# Crystals of three elements: volume per atom and Debye temperature

None of the values in this table are measured. The volume per atom and Debye temperature of these 16 crystals of three elements come from MACE-MPA-0 calculations carried out in MACE.

| crystal | volume per atom (Å³) | elastic Debye temperature (K) |
|---|---|---|
| AlFeO3 (R3c) | 9.66 | 694 |
| AlFe3C (Pm-3m) | 10.51 | 644 |
| Ti5SnN8 (R-3m) | 11.30 | 592 |
| Sc2GeO5 (C2/c) | 13.03 | 563 |
| TaMoN2 (Imm2) | 10.54 | 555 |
| V2ZnAl5 (Cmmm) | 14.24 | 545 |
| AlNO4 (I-4) | 11.34 | 523 |
| LiTaO2 (P6_3/mmc) | 9.86 | 501 |
| AlRhRu (P3m1) | 14.07 | 462 |
| TiAlCu2 (P4mm) | 13.95 | 405 |
| FeCo2Pd3 (Pmm2) | 13.65 | 365 |
| In2CN (R-3m) | 13.54 | 347 |
| FeNi2Pt2 (R-3m) | 13.41 | 305 |
| InNiAg (P3m1) | 16.54 | 210 |
| MgFeTe2 (P-4m2) | 31.36 | 190 |
| RbBiSe2 (R-3m) | 33.09 | 180 |

The highest Debye temperature in the table belongs to AlFeO3, at 694 K, and the lowest to RbBiSe2, at 180 K. In most cases, going to a crystal with a larger volume per atom brings a lower Debye temperature.

V2ZnAl5 and FeNi2Pt2 run against this: V2ZnAl5 has the larger volume per atom (14.24 Å³ against 13.41 Å³), yet its Debye temperature is higher (545 K against 305 K). Sc2GeO5 and LiTaO2 form another exception. Sc2GeO5 has the larger volume per atom (13.03 Å³ against 9.86 Å³), yet its Debye temperature is higher, with 563 K compared with 501 K for LiTaO2. Among the crystals that contain oxygen, of which there are 4, the Debye temperature averages 570 K. The rest of the table averages 400 K.